Below are 20 point defects in crystals that contain germanium. Their distance to the site's neighbours and change in volume per atom come from GFN1-xTB calculations carried out in tblite 0.8.0.

| crystal | crystal structure | defect | mean distance to neighbours (Å) | change in volume (%) |
|---|---|---|---|---|
| Si3Ge4Sn | Amm2 | 12.5% Sb, +2.4% biaxial strain in the (001) plane | 2.7354 | −0.685 |
| Si3Ge5 | P-43m | Bi-doped, cell of 32 atoms | 2.7055 | 1.369 |
| GeSn | wurtzite | As-doped, cell of 48 atoms | 2.6714 | 0.224 |
| Si3Ge9Sn4 | P3m1 | 8.33% In | 2.6699 | −0.575 |
| Si4Ge3Sn | R3m | Bi-doped, cell of 32 atoms | 2.6519 | 0.437 |
| Si7Ge | R-3m | As-doped, +0.8% biaxial strain in the (0001) plane, cell of 32 atoms | 2.6507 | 0.370 |
| Si2Ge | Cm | Sn-doped, cell of 24 atoms | 2.6221 | 1.533 |
| Ge3Sn | P6_3mc | 16.7% Ga | 2.5884 | 1.506 |
| Ge5Sn | Imm2 | 10% As, +1.6% biaxial strain in the (100) plane | 2.5726 | −3.660 |
| Si5Ge3Sn2 | R3m | 11.1% As | 2.5697 | −0.569 |
| SiGe4 | I-4m2 | 12.5% Al | 2.5497 | 2.309 |
| SiGe2Sn | Pmm2 | 12.5% P | 2.5463 | −0.037 |
| Si4GeSn | P3m1 | As-doped, cell of 36 atoms | 2.5445 | −1.002 |
| SiGe | zinc blende | Ga-doped, cell of 32 atoms | 2.5390 | 0.788 |
| Ge4Sn | C2/m | 12.5% P | 2.4714 | −2.783 |
| SiGe3 | P6_3mc | 4.17% Al, −1.6% biaxial strain in the (0001) plane | 2.4519 | 0.777 |
| Ge | diamond | B-doped, cell of 54 atoms | 2.2470 | −1.950 |
| GeSiC2 | R3m | Ga-doped, cell of 28 atoms | 2.1189 | 1.355 |
| GeC | P3m1 | Al-doped, cell of 30 atoms | 2.0459 | 0.251 |
| Si5GeN8 | I-4 | Ga-doped, cell of 28 atoms | 1.9800 | 2.064 |

The largest change in volume per atom belongs to SiGe4 with 12.5% Al, at 2.309 %. The smallest belongs to Ge5Sn with 10% As, at −3.660 %. The change in volume per atom and the distance to the site's neighbours vary here without a clear connection. Of the crystals listed, 14 contain silicon. Their mean change in volume per atom is 0.581 %, compared with −1.069 % for the others.